We use VASP 6.6.1 with LAK to calculate the density of states near the Fermi level and degree of spin polarisation near the Fermi level of 6 crystals of space group P2/m that contain nickel. The table shows the results. For the geometry, we rely on a prior relaxation with PBEsol.

| crystal | DOS within 0.2 eV of the Fermi level (states/eV per atom) | degree of spin polarisation (%) |
|---|---|---|
| CoNiRu2 | 0.807 | 26.0 |
| CoNi2Pt | 0.539 | 48.2 |
| MnFe3Ni4 | 0.516 | 51.2 |
| Fe4Ni5Pt | 0.547 | 53.6 |
| FeNi2Pt | 0.600 | 57.6 |
| CoNi2Cu | 0.660 | 59.3 |

The highest degree of spin polarisation near the Fermi level we find is that of CoNi2Cu, 59.3 %, and the lowest degree of spin polarisation near the Fermi level is that of CoNiRu2, 26.0 %. The density of states near the Fermi level does not follow the degree of spin polarisation near the Fermi level in any clear way here.